### Calculated elastic constant C12, density and elastic constant C33 of crystals that contain titanium

We calculated the elastic constant C12, density and elastic constant C33 of 11 crystals that contain titanium. The calculations used WC and were run in SIESTA.

```
crystal             C12 (GPa)  density (g/cm³)  C33 (GPa)
Ti2N2O (I4/mmm)        187.66              3.3        252
TiZn2PbO6 (R3)         152.86              7.1        230
Sr3ZrTi2O9 (P-3m1)     105.10              5.2        303
TiPb2O4 (I4/mmm)        90.40              8.9        211
Sr2TiO4 (I4/mmm)        67.32              5.1        251
TiGa (P4/mmm)           66.37              6.4        193
TiAl (P4/mmm)           61.92              3.9        178
TiIn (P4/mmm)           56.83              7.2        153
TiCu3 (Fm-3m)           50.82              8.0        207
BaTiTe3 (P6_3/mmc)      43.39              6.1         75
KTiS2 (P-3m1)           37.78              3.1        147
```

In general, a higher elastic constant C33 goes with a higher elastic constant C12. TiCu3 and TiAl go against this. TiCu3 has a higher elastic constant C33 (207 GPa against 178 GPa), yet its elastic constant C12 is lower (50.82 GPa against 61.92 GPa).